## Table of mean nearest-neighbour distance and minimum direct gap: films with (010) faces that contain oxygen

Here we compare 8 films with (010) faces that contain oxygen by their mean nearest-neighbour distance and minimum direct gap. The values are not measured but calculated, with LDA in CP2K 2026.2.

| crystal | crystal structure | film | mean nearest-neighbour distance (Å) | minimum direct gap (eV) |
|---|---|---|---|---|
| KClO3(010) | – | 8 Å, O at the surface | 1.73 | 4.8 |
| K3S2Cl3O7(010) | – | 8 Å, S at the surface | 1.79 | 3.4 |
| TiSnO4(010) | Cmmm | 6.7 Å | 1.92 | 2.4 |
| K3Se2Cl3O7(010) | – | 8 Å, Se at the surface | 1.82 | 2.3 |
| TiO2(010) | Pbca | 13.9 Å | 1.85 | 2.3 |
| Mg3Zn2O5(010) | Immm | 4.2 Å | 2.10 | 2.2 |
| SnSiO4(010) | Cmmm | 6.4 Å | 1.83 | 1.8 |
| NaNO2(010) | Imm2 | 8.1 Å | 1.53 | 1.8 |

The mean nearest-neighbour distance and the minimum direct gap of these crystals do not appear to be related in any clear way. Dividing the table into the 3 crystals that contain potassium and those that do not gives mean minimum direct gap values of 3.5 eV and 2.1 eV respectively.